The following table holds the elastic constant C11, elastic constant C13 and Young's modulus of 12 crystals that contain gallium. Each value was obtained from an LDA calculation in VASP 6.6.1.

\begin{tabular}{lrrrr}
\hline
crystal & structure & C11 (GPa) & C13 (GPa) & Young's modulus (GPa) \\
\hline
Al5GaN6 & P31m & 390.33 & 109.71 & 305.74 \\
Y2Al3GaN6 & P3m1 & 397.20 & 101.20 & 292.80 \\
AlGa2N3 & P3m1 & 396.12 & 92.87 & 290.47 \\
ScAl4GaN6 & P3m1 & 347.67 & 117.63 & 233.84 \\
GaBSbP & P3m1 & 202.08 & 28.67 & 166.12 \\
ScGaN2 & P3m1 & 274.61 & 129.52 & 159.94 \\
GaBiO3 & R3c & 270.87 & 68.10 & 150.78 \\
GaBSb2 & P3m1 & 130.13 & 35.15 & 111.70 \\
AlGaSbP & P3m1 & 128.24 & 32.41 & 97.18 \\
AlGaSbAs & R3m & 120.49 & 32.71 & 91.89 \\
GaAlSb2 & P-4m2 & 103.95 & 41.54 & 79.36 \\
GaTlSe2 & I4/mcm & 57.70 & 23.10 & 48.10 \\
\hline
\end{tabular}

Of all crystals in the table, ScGaN2 has the highest elastic constant C13, at 129.52 GPa. The lowest elastic constant C13 belongs to GaTlSe2, at 23.10 GPa. The elastic constant C11 broadly follows the elastic constant C13. Compare GaAlSb2 with GaBSbP. The elastic constant C13 is 41.54 GPa for GaAlSb2 and 28.67 GPa for GaBSbP. The elastic constant C11, however, is 103.95 GPa for GaAlSb2 and 202.08 GPa for GaBSbP, so it is lower for GaAlSb2. Of the crystals in the table, 5 contain nitrogen. Their elastic constant C13 averages 110.19 GPa, against 37.38 GPa for the others.